**Calculated maximum atomic spin moment and maximum gap near the Fermi level of point defects in crystals that contain sulfur**

The table lists the maximum atomic spin moment and maximum gap near the Fermi level of 10 point defects in crystals that contain sulfur, calculated with r2SCAN in GPAW.

```
crystal    crystal structure                              defect  max. spin moment of an atom (μB)  max. gap near the Fermi level (eV)
AlAgS2                 I-42d          Hg-doped, cell of 32 atoms                               0.1                               2.107
FeS2                    Pa-3  Fe-on-S antisite, cell of 24 atoms                               2.5                               0.694
Mg2CdSe2S             Cmc2_1                              25% As                               0.3                               1.417
KPH2SO3                   Cm         H vacancy, cell of 31 atoms                               0.3                               5.011
BeS              zinc blende                             3.7% As                               0.2                               2.739
MgIn4CdS8              F-43m                            12.5% Zn                               0.1                               1.946
Mg2BeSeS2               P3m1        Be vacancy, cell of 23 atoms                               0.3                               2.870
Al2Hg3S6                  R3          Sn-doped, cell of 33 atoms                               0.2                               0.693
CuCSN                    R3m          Mn-doped, cell of 32 atoms                               3.6                               1.552
ZrSn3S8                 R-3m           P-doped, cell of 24 atoms                               0.3                               0.466
```

Of these crystals, the H vacancy in KPH2SO3 has the largest maximum gap near the Fermi level, at 5.011 eV, and P-doped ZrSn3S8 the smallest maximum gap near the Fermi level, at 0.466 eV. No clear link between maximum atomic spin moment and maximum gap near the Fermi level appears here.